Calculated mean nearest-neighbour distance, density and band gap of crystals of space group P-4m2

For 8 crystals of space group P-4m2, the table gives the mean nearest-neighbour distance, density and band gap as obtained from PBE+D3(BJ) calculations carried out with VASP. No calculation enters the mean atomic mass. It follows from the formula of each crystal.

| crystal | mean atomic mass (u) | mean nearest-neighbour distance (Å) | density (g/cm³) | band gap (eV) |
|---|---|---|---|---|
| LiGaI4 | 97.4 | 2.6956 | 4.802 | 0.000 |
| Cd2SeS | 84.0 | 2.5739 | 5.186 | 0.782 |
| HgIF | 115.5 | 2.5501 | 7.160 | 0.531 |
| SnSO | 55.6 | 2.2072 | 4.920 | 0.709 |
| ZrSO | 46.4 | 2.2055 | 4.022 | 1.391 |
| MgCdO2 | 42.2 | 2.0412 | 4.981 | 1.072 |
| GaInN2 | 53.1 | 2.0250 | 6.524 | 0.273 |
| AlB3N4 | 14.4 | 1.6230 | 3.475 | 3.299 |

On the whole, the mean atomic mass is higher where the mean nearest-neighbour distance is larger. LiGaI4 and HgIF go against this trend. LiGaI4 has the larger mean nearest-neighbour distance of the two (2.6956 Å against 2.5501 Å), yet its mean atomic mass, 97.4 u, is lower than that of HgIF, 115.5 u. The mean nearest-neighbour distance ranges from 1.6230 Å for AlB3N4 to 2.6956 Å for LiGaI4.